For 9 crystals that contain phosphorus, the effective hole mass and minimum direct gap were calculated with PBEsol. The calculations were done in GPAW with local orbitals. The table shows the results. Before these calculations, all structures were relaxed with PBE. Unlike the other values, the mean atomic mass is not a result of the calculations. It is taken from the formula.

| crystal | hole mass (mₑ) | mean atomic mass (u) | minimum direct gap (eV) |
|---|---|---|---|
| Ga5SbP4 (Imm2) | 0.28 | 59 | 0.5 |
| AlGa6As5P2 (Cm) | 0.11 | 63 | 0.7 |
| AlGaInP3 (P3m1) | 0.23 | 51 | 0.9 |
| Sc2BeP2S (P-6m2) | 0.38 | 32 | 1.0 |
| Sc2BeP2Se (P-6m2) | 0.32 | 40 | 1.2 |
| Sc2BeP2Te (P-6m2) | 0.24 | 48 | 1.3 |
| BeCdSi2P4 (I-4) | 0.30 | 38 | 1.4 |
| AlGa5P6 (Cm) | 0.21 | 47 | 1.6 |
| Li3PO4 (Pmn2_1) | 3.23 | 14 | 5.9 |

The effective hole mass and the mean atomic mass seem to move in opposite directions. There may be exceptions to this. One exception can be seen when Ga5SbP4 is compared with AlGa5P6. Ga5SbP4 has the larger effective hole mass, 0.28 mₑ against 0.21 mₑ. But its mean atomic mass is higher, 59 u against 47 u. In the series Sc2BeP2S 0.38 mₑ, Sc2BeP2Se 0.32 mₑ, Sc2BeP2Te 0.24 mₑ, one element is replaced by the next one down its group. Each step decreases the effective hole mass.